## Formation energy and mean nearest-neighbour distance of crystals that contain aluminium

The table below lists the formation energy and mean nearest-neighbour distance of 11 crystals that contain aluminium. All values were calculated with PET-OMat-S in UPET 0.3.1.

| crystal | structure | formation energy (eV/atom) | mean nearest-neighbour distance (Å) |
|---|---|---|---|
| Al7Cu | R-3m | -0.0312 | 2.742 |
| LaAl4Co | Pmma | -0.5206 | 2.562 |
| Al6Co2CuPt3 | Pmm2 | -0.7050 | 2.543 |
| Al6Co2RhIr3 | P-3m1 | -0.8674 | 2.542 |
| Al2Ga2AsP3 | Cm | -0.4940 | 2.394 |
| AlGa2P3 | I-4m2 | -0.4903 | 2.383 |
| AlCuS2 | I-42d | -0.8201 | 2.289 |
| Y3AlInN5 | Cm | -1.1380 | 2.157 |
| Al5Ga3N8 | Cm | -1.1063 | 1.912 |
| AlSiCN | P3m1 | -0.8225 | 1.859 |
| ZnAl6SiN8 | Pm | -1.2945 | 1.845 |

Among these crystals, the formation energy is highest for Al7Cu (-0.0312 eV/atom) and lowest for ZnAl6SiN8 (-1.2945 eV/atom). Crystals with a larger mean nearest-neighbour distance mostly have a higher formation energy as well, although this is a tendency and not a strict rule.

Al6Co2CuPt3 departs from this tendency: its mean nearest-neighbour distance is larger than that of AlGa2P3 (2.543 Å against 2.383 Å), yet its formation energy is lower (-0.7050 eV/atom against -0.4903 eV/atom). The same kind of deviation appears for Al6Co2RhIr3 and AlCuS2. The mean nearest-neighbour distance of Al6Co2RhIr3 is larger (2.542 Å against 2.289 Å), while its formation energy, -0.8674 eV/atom, is lower than the value of -0.8201 eV/atom for AlCuS2. The 4 crystals that contain nitrogen have a mean formation energy of -1.0903 eV/atom, while the others have a mean formation energy of -0.5612 eV/atom.